**Computed maximum shift of a host atom and outward shift of the neighbours for point defects in crystals that contain phosphorus**

Calculations with PBE, performed in the unnamed plane-wave code, provide the maximum shift of a host atom and outward shift of the neighbours of the 12 point defects in crystals that contain phosphorus shown below.

```
crystal	crystal structure	defect	max. shift of a host atom (Å)	mean outward shift of neighbours (Å)
Al7As5P2	R3m	Al vacancy (site 4 of 7), cell of 55 atoms	0.03	-0.01
ZnSnP2	P-4m2	P-on-Zn antisite, cell of 32 atoms	0.04	0.03
Ga2In2AsP3	Cmm2	As-on-In antisite, cell of 32 atoms	0.10	-0.02
NbPS	Immm	S-on-P antisite, cell of 30 atoms	0.11	0.03
TiZn3AgP4	P-43m	Ti vacancy, cell of 35 atoms	0.12	-0.10
NaSrIn3P4	P-43m	In-on-Na antisite, cell of 36 atoms	0.14	-0.12
Al2InAs2P	Imm2	Al-on-In antisite, cell of 30 atoms	0.15	-0.15
FePTe3	–	P-on-Te antisite, sheet, cell of 30 atoms	0.16	-0.10
In3AsP2	P3m1	In-on-P antisite (site 2 of 2), cell of 24 atoms	0.19	0.19
In4SbAs2P	Amm2	Sb-on-P antisite, cell of 32 atoms	0.20	0.19
AlIn3P4	P-43m	In-on-P antisite, cell of 32 atoms	0.31	0.18
Zn3P2	P4_2/nmc	P vacancy (site 3 of 3), cell of 39 atoms	0.36	-0.22
```

For the crystals listed, the maximum shift of a host atom varies without any clear dependence on the outward shift of the neighbours. Of the crystals listed, the P vacancy in Zn3P2 has the largest maximum shift of a host atom, at 0.36 Å, and the Al vacancy in Al7As5P2 has the smallest, at 0.03 Å.